Calculated maximum zone-centre phonon frequency without LO shift, mean nearest-neighbour distance and minimum optical phonon frequency of crystals that contain silicon

For 14 crystals that contain silicon, the maximum zone-centre phonon frequency without LO shift, mean nearest-neighbour distance and minimum optical phonon frequency were calculated with CHGNet 0.3.0, using the chgnet package. The results are gathered in the table below.

\begin{tabular}{lrrr}
\hline
crystal & max. phonon at Γ, no LO shift (cm⁻¹) & mean nearest-neighbour distance (Å) & min. optical phonon at Γ (cm⁻¹) \\
\hline
NbSi2 (Fddd) & 282.68 & 2.5400 & -107.63 \\
FeSi (P2\_13) & 216.36 & 2.3404 & 70.36 \\
Si3Ge5 (P3m1) & 339.18 & 2.4253 & 25.25 \\
ZrSiGeO6 (P2) & 1027.23 & 1.7072 & -57.04 \\
Si7Sn (R3) & 334.64 & 2.3624 & 90.48 \\
SnSiO4 (Cmmm) & 793.71 & 1.8497 & 118.24 \\
SiO2 (P4\_2/mnm) & 855.87 & 1.7795 & 203.36 \\
ZrBeSi (P6\_3/mmc) & 479.18 & 2.4045 & 61.92 \\
Si3C (P3m1) & 679.22 & 2.0136 & 137.61 \\
SrAl2Si2 (P-3m1) & 208.51 & 2.6658 & 77.39 \\
MnSi2 (I4/mcm) & 249.86 & 2.4103 & -77.89 \\
Cs2SiF6 (Fm-3m) & 677.61 & 2.0596 & 62.78 \\
ZrWSi2O8 (Pm) & 882.03 & 1.8876 & 88.71 \\
Si7C (I-42m) & 553.05 & 2.1111 & 110.93 \\
\hline
\end{tabular}

The maximum zone-centre phonon frequency without LO shift and the mean nearest-neighbour distance tend to move in opposite directions: where the maximum zone-centre phonon frequency without LO shift is higher, the mean nearest-neighbour distance is mostly smaller. We should not read too much into this tendency. For Si3Ge5 the maximum zone-centre phonon frequency without LO shift is 339.18 cm⁻¹ and for FeSi it is 216.36 cm⁻¹, so Si3Ge5 has the higher maximum zone-centre phonon frequency without LO shift. Its mean nearest-neighbour distance, however, is larger, at 2.4253 Å against 2.3404 Å. The mean nearest-neighbour distance of SrAl2Si2, 2.6658 Å, is the largest in the table, while that of ZrSiGeO6, 1.7072 Å, is the smallest.

A negative entry in this phonon table should be read as an imaginary frequency. Where such a frequency appears, the structure is not stable in the form shown.